# Computed change in volume per atom and distance to the site's neighbours for point defects in crystals that contain nitrogen

The change in volume per atom and distance to the site's neighbours reported here for 8 point defects in crystals that contain nitrogen are calculated values. They were obtained with UPET 0.3.1, using PET-MAD-S 1.6.

```
crystal	crystal structure	defect	change in volume (%)	mean distance to neighbours (Å)
HfN	rock salt	S-doped, cell of 32 atoms	3.07	2.448
Hf2CN	R-3m	25% P	5.20	2.428
Cu4SnN4	P-43m	S-doped, cell of 36 atoms	2.63	2.324
HfTiCN	R3m	25% O	0.32	2.284
HfTiVN3	P-3m1	16.7% Zr	1.70	2.218
WMoN2	P3m1	B-doped, cell of 32 atoms	1.01	2.177
TiN	I4/mmm	C-doped, +0.75% biaxial strain in the (001) plane, cell of 32 atoms	0.24	2.093
Zr3Ge3N8	R-3m	8.33% Nb	-0.20	1.962
```

The changes in volume per atom and distances to the site's neighbours in the table are broadly correlated: crystals with a larger change in volume per atom mostly show a larger distance to the site's neighbours. Counter to this tendency, the distance to the site's neighbours of Hf2CN with 25% P (2.428 Å) is smaller than that of S-doped HfN (2.448 Å), even though the change in volume per atom of Hf2CN with 25% P is larger (5.20 % vs 3.07 %). The distance to the site's neighbours ranges from 1.962 Å for Zr3Ge3N8 with 8.33% Nb to 2.448 Å for S-doped HfN. A mean distance to the site's neighbours of 2.345 Å is obtained for the 4 crystals that contain hafnium, compared with 2.139 Å for the rest.